Calculated elastic constant C13, band gap and formation energy of 10 crystals of three elements are given below. Method: PBE. Program: SIESTA. Mean atomic masses are taken from the formulas, not from the calculations.

```
crystal            C13 (GPa)  band gap (eV)  mean atomic mass (u)  formation energy (eV/atom)
CdGeN2 (P3m1)          74.40           0.00                 53.26                      0.1781
ZnAgPt2 (P4/mmm)      157.45           0.00                140.85                     -0.2941
HgCdTe2 (R3m)          24.85           0.00                142.05                     -0.3209
Li2PtH4 (I4/mmm)        8.04           1.85                 30.43                     -0.4721
CdSnS2 (R-3m)          45.73           0.38                 73.81                     -0.5100
YIn2N3 (P-3m1)         76.31           0.61                 60.09                     -0.5555
Li3AuI4 (I4/mmm)       18.12           0.00                 90.67                     -1.0023
Li3AuBr4 (I4/mmm)      21.47           0.00                 67.18                     -1.2205
ScAlN2 (P4/mmm)       126.73           0.72                 24.99                     -1.6088
MgHfO3 (R32)           86.47           4.57                 50.16                     -3.2602
```

Sorting by band gap gives no clear pattern in elastic constant C13. Crystals that contain lithium (3 of them) average 15.88 GPa in elastic constant C13. The remaining crystals average 84.56 GPa.